I calculated density of states near the Fermi level and Fermi velocity for 12 elemental crystals with LDA, using VASP. The results are collected in the table below. Before these calculations, I had relaxed the crystal structures with PBE.

```
crystal  structure  DOS within 0.2 eV of the Fermi level (states/eV per atom)  mean Fermi velocity (×10⁵ m/s)
Au             fcc                                                      0.298                           13.06
W              bcc                                                      0.475                            8.14
S             C2/m                                                      0.395                            4.64
Ag             fcc                                                      0.276                           13.87
Ni             fcc                                                      1.828                            2.62
Te           Pm-3m                                                      0.577                           15.61
Fe             bcc                                                      1.041                            3.88
Sn        I4_1/amd                                                      0.507                           12.30
Mo             bcc                                                      0.642                            7.76
Cu             fcc                                                      0.304                           10.93
Si        I4_1/amd                                                      0.362                           12.46
Ta             bcc                                                      1.371                            5.90
```

The largest value of Fermi velocity in this set, 15.61 ×10⁵ m/s, is that of Te. The smallest, 2.62 ×10⁵ m/s, is that of Ni. In most cases a higher density of states near the Fermi level goes along with a lower Fermi velocity. This does not hold for Te and Cu. Although Te has the higher density of states near the Fermi level (0.577 states/eV per atom against 0.304 states/eV per atom), its Fermi velocity of 15.61 ×10⁵ m/s is higher than that of Cu, 10.93 ×10⁵ m/s.